# Formation energy and density for a set of crystals of space group P2/m

Here we consider 10 crystals of space group P2/m and report their formation energy and density, which were calculated at the PBE level with SIESTA. Unlike the other columns, the mean atomic mass is fixed by the formula and needs no calculation.

| crystal | formation energy (eV/atom) | density (g/cm³) | mean atomic mass (u) |
|---|---|---|---|
| TiV3O8 | -2.57 | 4.46 | 27 |
| Li2ZrNiS4 | -1.16 | 3.49 | 37 |
| LaScF6 | -4.00 | 4.04 | 37 |
| Zr2HfN3 | -1.97 | 9.24 | 67 |
| Zr3Hf3CN5 | -1.81 | 10.15 | 74 |
| Hf2TiTaN4 | -1.71 | 12.06 | 80 |
| MgGaTe2I | -0.47 | 4.76 | 95 |
| MgInTe2I | -0.53 | 5.07 | 104 |
| FeNiPtIr | -0.07 | 15.36 | 125 |
| Ag2Au2Pt | -0.04 | 15.52 | 161 |

In terms of density, the table spans from Li2ZrNiS4, at 3.49 g/cm³, up to Ag2Au2Pt, at 15.52 g/cm³. Crystals with a higher density tend to have a higher mean atomic mass as well. Not every pair follows this pattern. Although Zr2HfN3 has a higher density than MgGaTe2I, 9.24 g/cm³ versus 4.76 g/cm³, its mean atomic mass of 67 u is lower than that of MgGaTe2I, which is 95 u. It may seem surprising that MgGaTe2I is less dense than Zr2HfN3 while having heavier atoms. The explanation is the volume per atom: 33.189 Å³ for MgGaTe2I against 12.075 Å³ for Zr2HfN3. As density equals mean atomic mass divided by volume per atom, the extra room settles the comparison. Likewise, Zr3Hf3CN5 has a higher density than MgInTe2I (10.15 g/cm³ and 5.07 g/cm³, respectively), but the mean atomic mass of Zr3Hf3CN5 is lower: 74 u, compared with 104 u for MgInTe2I. Comparing MgInTe2I with Zr3Hf3CN5, the heavier atoms of MgInTe2I would by themselves raise its density. Its volume per atom of 34.167 Å³, however, exceeds the 12.148 Å³ of Zr3Hf3CN5, and since density is the ratio of mass to volume, MgInTe2I ends up the less dense.